**Calculated minimum direct gap and electron affinity of films that contain tellurium**

The minimum direct gap and electron affinity shown here for 6 films that contain tellurium come from PW91 calculations run in GPAW 26.7.0. All geometries were relaxed with r2SCAN first, and the values here were calculated on those.

```
crystal            crystal structure                    film  minimum direct gap (eV)  electron affinity (eV)
ZrGeTe4(110)                  Cmc2_1                  11.6 Å                      0.5                    4.12
GeSn2Te2Se(11-20)               P3m1                   8.5 Å                      0.9                    4.01
Tl2CdGeTe4(100)                I-42m                   8.3 Å                      1.1                    4.25
BaTeS2(100)                  P-42_1m                  14.4 Å                      1.2                    4.07
ZnBeHgTe3(010)                    Cm                   8.5 Å                      1.6                    3.63
Mg2TeSe(11-20)                     –  8 Å, Te at the surface                      2.7                    3.45
```

Among these, Tl2CdGeTe4(100) has the largest electron affinity (4.25 eV) and Mg2TeSe(11-20) has the smallest electron affinity (3.45 eV). The electron affinity and the minimum direct gap mostly move in opposite directions, so a larger electron affinity usually means a smaller minimum direct gap.

Tl2CdGeTe4(100) and ZrGeTe4(110) go against the trend. With 4.25 eV against 4.12 eV, Tl2CdGeTe4(100) has the larger electron affinity, yet its minimum direct gap of 1.1 eV is larger than the 0.5 eV of ZrGeTe4(110). For the 3 crystals that contain germanium, the mean electron affinity comes to 4.13 eV. The remaining crystals average 3.72 eV.